For 8 crystals of space group Cm, the Debye temperature, volume per atom and longitudinal speed of sound were calculated with PET-MAD-S 1.6, using UPET 0.3.1. The results are given in the table below.

```
crystal         elastic Debye temperature (K)  volume per atom (Å³)  longitudinal speed of sound (km/s)
Al3GaB2P6                              619.30                17.302                                 8.1
NaLiSi4N6                              955.97                10.167                                10.4
Mg3Zn6Cd3Se8S4                         253.74                23.946                                 4.4
Hf2Pt2SeS7                             227.15                21.871                                 3.4
GaIn2Sb2As                             226.84                30.593                                 3.8
AlGa3P2N2                              497.95                15.549                                 6.7
SiGe8Sn                                307.89                23.739                                 4.6
K8Sb5P                                 180.58                38.239                                 3.1
```

- The highest longitudinal speed of sound in the table belongs to NaLiSi4N6, at 10.4 km/s, and the lowest to K8Sb5P, at 3.1 km/s.
- The table shows a tendency for the Debye temperature to be higher in crystals whose longitudinal speed of sound is higher.
- An exception is found in GaIn2Sb2As and Hf2Pt2SeS7: although the longitudinal speed of sound of GaIn2Sb2As is higher (3.8 km/s against 3.4 km/s), its Debye temperature is lower than that of Hf2Pt2SeS7 (226.84 K against 227.15 K).